**Computed maximum atomic spin moment, degree of spin polarisation near the Fermi level and density of states near the Fermi level of crystals that contain nickel**

Using SIESTA 5.4.2 with LDA, we calculated the maximum atomic spin moment, degree of spin polarisation near the Fermi level and density of states near the Fermi level of 17 crystals that contain nickel. Here are the numbers. All calculations start from structures relaxed with PBEsol. The mean atomic mass needs no calculation of this kind, since the formula fixes it. Not every crystal here is known to be makeable. Calculations like these cannot show that, and some exist only on paper.

```
crystal             max. spin moment of an atom (μB)  degree of spin polarisation (%)  mean atomic mass (u)  DOS within 0.2 eV of the Fermi level (states/eV per atom)
Mn3Ni2Pd (P2/m)                                3.663                               52                 64.77                                                       0.68
MnAl2Ni3 (P4/mmm)                              3.416                               21                 47.50                                                       0.57
MnNi2Pd2Pt3 (Cmmm)                             3.283                               18                121.30                                                       1.44
MnNi5CuPt (Pmmm)                               3.006                               24                 75.88                                                       1.41
Cr3NiSb4 (P-3m1)                               2.650                                9                 87.72                                                       0.76
MnFeCo3Ni3 (P4mm)                              2.545                               16                 57.96                                                       1.42
FeCo3Ni3Pd (P-4m2)                             2.510                               65                 64.39                                                       1.16
MnFe2Co3Ni2 (Pmmm)                             2.498                                3                 57.60                                                       1.33
FeNi (Pmmn)                                    2.482                               43                 57.27                                                       0.94
Fe3CoNi3 (Cm)                                  2.446                               47                 57.51                                                       1.09
FeCo2Ni (P3m1)                                 2.172                               38                 58.10                                                       1.01
CoNi2Pt3 (P4/mmm)                              1.792                               44                126.93                                                       1.43
Co3Ni3Si2Ge (Pm)                               0.508                               25                 53.52                                                       0.92
NiPd2Pt2Ge (Pmmm)                              0.484                               31                122.39                                                       0.95
NiAuO2 (P6_3/mmc)                              0.386                               39                 71.92                                                       0.62
BaCoNiAs2 (I-4m2)                              0.383                               13                 80.96                                                       1.00
NiCu (C2/m)                                    0.159                               24                 61.12                                                       1.04
```

- The maximum atomic spin moment is largest for Mn3Ni2Pd (3.663 μB) and smallest for NiCu (0.159 μB).
- In this table there is no clear relation between the maximum atomic spin moment and the mean atomic mass.
- Among the 6 crystals that contain manganese, the mean maximum atomic spin moment comes to 3.068 μB. The other crystals reach a mean of 1.452 μB.